In this exercise we look at 10 crystals of three elements. Their Fermi velocity and density of states near the Fermi level were calculated with r2SCAN, using GPAW, and are listed in the table. Before these calculations, the structures had been relaxed with another method, PBEsol. Mean atomic masses come straight from the formula, not from the calculations.

| crystal | structure | mean Fermi velocity (×10⁵ m/s) | DOS within 0.2 eV of the Fermi level (states/eV per atom) | mean atomic mass (u) |
|---|---|---|---|---|
| NbCrN2 | Pmm2 | 2.7 | 0.45 | 43.2 |
| FeOs2Sn | Heusler | 4.4 | 0.54 | 138.8 |
| HgSiBi2 | P3m1 | 4.6 | 0.46 | 161.7 |
| TaNbRu2 | P4/mmm | 4.8 | 1.02 | 119.0 |
| AlCuTe2 | R-3m | 5.7 | 0.40 | 86.4 |
| Al2PtRh | P4/mmm | 6.2 | 0.37 | 88.0 |
| InAuSb2 | P3m1 | 6.7 | 0.51 | 138.8 |
| AgSbTe2 | R-3m | 6.8 | 0.23 | 121.2 |
| TiTaC2 | R-3m | 7.3 | 0.28 | 63.2 |
| AlCu2Ag | F-43m | 13.0 | 0.25 | 65.5 |

A higher Fermi velocity mostly goes with a lower density of states near the Fermi level in this table. Against this tendency, TaNbRu2 has a higher Fermi velocity than NbCrN2 (4.8 ×10⁵ m/s against 2.7 ×10⁵ m/s) and still a higher density of states near the Fermi level (1.02 states/eV per atom against 0.45 states/eV per atom). Averaged over the 3 crystals that contain aluminium, the Fermi velocity is 8.3 ×10⁵ m/s, compared with 5.3 ×10⁵ m/s for the rest.